Films with (10-10) faces: mean nearest-neighbour distance and density of states near the Fermi level

The table below lists the mean nearest-neighbour distance and density of states near the Fermi level of 8 films with (10-10) faces, all calculated with PBEsol in GPAW.

| crystal | crystal structure | film | mean nearest-neighbour distance (Å) | DOS within 0.2 eV of the Fermi level (states/eV per atom) |
|---|---|---|---|---|
| Ge3C(10-10) | P6_3mc | 15.6 Å | 2.1131 | 0.2 |
| Nb2CN(10-10) | R-3m | 3.6 Å | 2.0534 | 0.5 |
| Ni3Te4Cl2(10-10) | – | 10 Å, Cl at the surface | 2.4522 | 0.5 |
| CoSn(10-10) | P6/mmm | 12.1 Å | 2.5156 | 0.8 |
| YGaPt(10-10) | P-62m | 6.3 Å | 2.6806 | 0.8 |
| Cs5Rb2Y7(10-10) | – | 8 Å, Rb at the surface | 3.4892 | 1.7 |
| Ti3Nb(10-10) | – | 10 Å, Nb at the surface | 2.7272 | 1.7 |
| Pd(10-10) | P6_3/mmc | 4.7 Å | 2.6374 | 1.8 |

Cs5Rb2Y7(10-10) has the largest mean nearest-neighbour distance in the table, at 3.4892 Å. The smallest mean nearest-neighbour distance belongs to Nb2CN(10-10), at 2.0534 Å. There is a tendency for a larger mean nearest-neighbour distance to go with a higher density of states near the Fermi level. It is a tendency, not a strict rule.

The tendency does not hold for Cs5Rb2Y7(10-10) and Pd(10-10). Although Cs5Rb2Y7(10-10) has a larger mean nearest-neighbour distance (3.4892 Å against 2.6374 Å), its density of states near the Fermi level (1.7 states/eV per atom) is lower than that of Pd(10-10) (1.8 states/eV per atom). YGaPt(10-10) and Ti3Nb(10-10) have nearly the same mean nearest-neighbour distance (2.6806 Å and 2.7272 Å), but their density of states near the Fermi level differs clearly: 0.8 states/eV per atom against 1.7 states/eV per atom.